Point defects in crystals that contain copper: change in volume per atom, distance to the site's neighbours, substitution energy and density of states near the Fermi level

This table covers 10 point defects in crystals that contain copper. For each of them it gives the change in volume per atom, distance to the site's neighbours, substitution energy and density of states near the Fermi level. The values come from PBEsol calculations run in the unnamed plane-wave code.

```
crystal,crystal structure,defect,change in volume (%),mean distance to neighbours (Å),substitution energy (eV),DOS within 0.4 eV of the Fermi level (states/eV per atom)
Cu3AsS4,I-42m,"N-doped, cell of 32 atoms",-3.1,1.9196,1.7,0.34
BaCu6As2,P4/mmm,"P-doped, cell of 36 atoms",-0.7,2.3333,-0.3,0.30
Al4CuRu,I422,"Ni-doped, cell of 24 atoms",0.2,2.4999,-0.8,0.50
CuRh2Si,Heusler,"Zn-doped, cell of 32 atoms",0.3,2.5187,-0.7,0.39
Cu3Ge,P6_3/mmc,"Ni-doped, cell of 24 atoms",-0.7,2.5654,-0.3,0.32
Cu3AsSe4,I-42m,"I-doped, cell of 32 atoms",1.8,2.7077,0.2,0.44
NiCu2SnSe4,I-4,"Bi-doped, cell of 32 atoms",0.9,2.7463,0.7,0.61
Ti2Cu,I4/mmm,"Ta-doped, cell of 27 atoms",0.4,2.7950,0.4,0.84
Al12CuRu,Amm2,"Zn-doped, cell of 56 atoms",0.0,2.8357,0.2,0.40
Ti2CuSb3,P-4m2,"Sn-doped, cell of 24 atoms",0.2,2.8785,0.6,0.75
```

The distance to the site's neighbours ranges from 1.9196 Å for N-doped Cu3AsS4 to 2.8785 Å for Sn-doped Ti2CuSb3. In most pairs of crystals, the one with the larger distance to the site's neighbours also has the higher density of states near the Fermi level. Ni-doped Cu3Ge does not fit this pattern when set beside Ni-doped Al4CuRu. Its distance to the site's neighbours is larger, 2.5654 Å against 2.4999 Å. Its density of states near the Fermi level is lower, 0.32 states/eV per atom against 0.50 states/eV per atom. A further counterexample is Zn-doped Al12CuRu compared with Bi-doped NiCu2SnSe4. The distance to the site's neighbours of Zn-doped Al12CuRu is 2.8357 Å. The distance to the site's neighbours of Bi-doped NiCu2SnSe4 is 2.7463 Å. Even so, the density of states near the Fermi level of Zn-doped Al12CuRu is lower: 0.40 states/eV per atom for Zn-doped Al12CuRu against 0.61 states/eV per atom for Bi-doped NiCu2SnSe4. Each defect is neutral. Its energy counts exchanged atoms against the pure elements.